## Formation energy and Debye temperature of crystals that contain cobalt

This table reports the formation energy and Debye temperature of 13 crystals that contain cobalt, calculated with MACE-MPA-0 using MACE 0.3.16.

| crystal | formation energy (eV/atom) | elastic Debye temperature (K) |
|---|---|---|
| Co3IrSi4 (R3) | -0.6061 | 536.6 |
| FeCoNi6 (P4/mmm) | -0.0336 | 517.6 |
| CoRuSiGe (P2_1) | -0.4301 | 489.3 |
| CoNiRu2 (P-6m2) | 0.1494 | 489.0 |
| CoNi2Cu (Cmmm) | 0.0520 | 480.4 |
| Co2NiPd (Cmmm) | 0.0847 | 475.8 |
| CoTc (C2/m) | 0.0598 | 463.0 |
| MnFeCoNi2 (Pm) | 0.0075 | 461.2 |
| MnCoCuPd (Pmm2) | 0.0384 | 383.4 |
| TiCo2Sn (Heusler) | -0.3646 | 341.7 |
| CoCuAgIr (P3m1) | 0.2018 | 295.5 |
| Co5Pt3SiGe3 (P3m1) | -0.2445 | 235.8 |
| CoPd3Si8 (Pmmm) | -0.2470 | 212.1 |

Among these crystals, CoCuAgIr has the highest formation energy, 0.2018 eV/atom, and Co3IrSi4 the lowest formation energy, -0.6061 eV/atom. For these entries, knowing the Debye temperature does not allow the formation energy to be judged in any clear way. A mean formation energy of -0.3819 eV/atom is found for the 4 entries that contain silicon, while the remaining entries give 0.0217 eV/atom. Close agreement in Debye temperature between CoRuSiGe (489.3 K) and CoNiRu2 (489.0 K) is not matched by their formation energy, which is -0.4301 eV/atom and 0.1494 eV/atom.